The table we put together listed the distance to the site's neighbours and change in volume per atom of 13 point defects in crystals that contain chlorine, all calculated with PET-OMat-S in UPET 0.3.1.

```
crystal     crystal structure                                                                defect  mean distance to neighbours (Å)  change in volume (%)
Cs2BrCl                P4/mmm                        25% S, +1.2% biaxial strain in the (001) plane                            3.956                  0.24
CsK5Cl6                  C2/m                                                              16.7% Te                            3.525                  5.40
Na3ClO                  Pm-3m                                            Br-doped, cell of 40 atoms                            3.238                  0.62
CaHCl                P6_3/mmc                                            Se-doped, cell of 24 atoms                            3.017                  0.86
NaCl                     Immm  Se-doped, +0.75% biaxial strain in the (110) plane, cell of 32 atoms                            2.892                  1.60
KSn2Cl5                I4/mcm                                                              12.5% In                            2.887                  5.70
KCl                      Immm      O-doped, −1% biaxial strain in the (110) plane, cell of 32 atoms                            2.885                 −1.20
Zr2Ge2PCl                P4mm                                            Se-doped, cell of 24 atoms                            2.839                  1.26
RbClO3                    R3m                                                              14.3% Sr                            2.810                 −3.16
Li4FeCuCl8               C2/m                                                              12.5% Se                            2.620                  5.77
RbVCl3               P6_3/mmc                                                               5.56% S                            2.357                 −0.39
CaClF                P6_3/mmc                                            Sc-doped, cell of 24 atoms                            2.113                  1.05
Li6BrClO2              P4/mmm                                            Ni-doped, cell of 30 atoms                            1.995                  1.23
```

Knowing the change in volume per atom of a crystal in this set told us little about its distance to the site's neighbours. Of all the crystals, Cs2BrCl with 25% S had the largest distance to the site's neighbours, 3.956 Å, and Ni-doped Li6BrClO2 had the smallest distance to the site's neighbours, 1.995 Å.